Elemental crystals compared by density and volume per atom

None of the values in this table are measured. The density and volume per atom of these 9 elemental crystals come from RPBE calculations carried out in the unnamed code.

```
crystal,density (g/cm³),volume per atom (Å³)
Mn (bcc),8.17,11.17
Ni (hcp),8.69,11.21
V (Fddd),6.05,13.99
V (hcp),5.95,14.21
Rh (P6_3/mmc),11.90,14.36
Ir (P6_3/mmc),21.69,14.72
Zn (P6/mmm),6.63,16.36
Ga (P6/mmm),5.77,20.05
Hf (Cmcm),12.09,24.51
```

The largest volume per atom in the table belongs to Hf, at 24.51 Å³, and the smallest to Mn, at 11.17 Å³. In this table there is no clear relation between density and volume per atom. We compute density as mean atomic mass divided by volume per atom. Taking u for the mass and Å³ for the volume, a factor of 1.6605 brings the result to g/cm³. A similar density does not mean a similar volume per atom. For Rh the values are 11.90 g/cm³ and 14.36 Å³, for Hf they are 12.09 g/cm³ and 24.51 Å³.